This table lists the minimum direct gaps of 11 crystals with the zinc-blende structure. The values were calculated with PBEsol in Elk. These calculations start from structures that had already been relaxed with r2SCAN. The mean atomic mass follows from the formula alone. No calculation was needed for it.

```
crystal,minimum direct gap (eV),mean atomic mass (u)
BeO,7.5,12.51
BP,3.4,20.89
AlP,3.1,28.98
GeC,3.4,42.32
BeSe,4.1,43.99
GaP,1.7,50.35
AlAs,1.9,50.95
BeTe,3.6,68.31
GaAs,0.4,72.32
AlSb,1.4,74.37
CdTe,0.6,120.00
```

Crystals with a larger minimum direct gap tend to have a lower mean atomic mass. This is a general trend and not a strict rule. The trend does not hold for BeTe and AlP. BeTe has a minimum direct gap of 3.6 eV, while AlP has 3.1 eV. However, BeTe has a mean atomic mass of 68.31 u, which is higher than the 28.98 u of AlP. BeSe and BP are another exception. BeSe has the larger minimum direct gap, with 4.1 eV against 3.4 eV. Still, its mean atomic mass of 43.99 u is higher than the 20.89 u of BP.